BLYP calculations in SIESTA 5.4.2 gave the work function and density of states near the Fermi level listed here for 8 films that contain silicon. Structures: relaxed with r2SCAN before these calculations.

| crystal | crystal structure | film | work function (eV) | DOS within 0.2 eV of the Fermi level (states/eV per atom) |
|---|---|---|---|---|
| Si6GeC(11-20) | R3m | 9.2 Å | 4.5 | 0.3 |
| NiSi(001) | P2_13 | 8.9 Å | 4.2 | 0.3 |
| CoNi3Si4(010) | Pmc2_1 | 11.3 Å | 3.8 | 0.4 |
| Pd2SiGe(010) | Pmc2_1 | 6.2 Å | 3.9 | 0.4 |
| Sc2AlSi2(100) | P4/mbm | 13.1 Å | 2.8 | 0.5 |
| VMo4Si2Ge(101) | I4/mcm | 4.3 Å | 3.8 | 0.6 |
| TiTaSi2(11-20) | R-3m | 3.6 Å | 3.9 | 0.7 |
| BaSi(100) | Cmcm | 9.9 Å | 0.8 | 0.7 |

Broadly, density of states near the Fermi level and work function run opposite, so a higher density of states near the Fermi level usually means a smaller work function. Compare TiTaSi2(11-20) and Sc2AlSi2(100): the density of states near the Fermi level is 0.7 states/eV per atom against 0.5 states/eV per atom, so higher for TiTaSi2(11-20), but the work function of TiTaSi2(11-20), 3.9 eV, is larger than the 2.8 eV of Sc2AlSi2(100). The work function ranges from 0.8 eV for BaSi(100) to 4.5 eV for Si6GeC(11-20).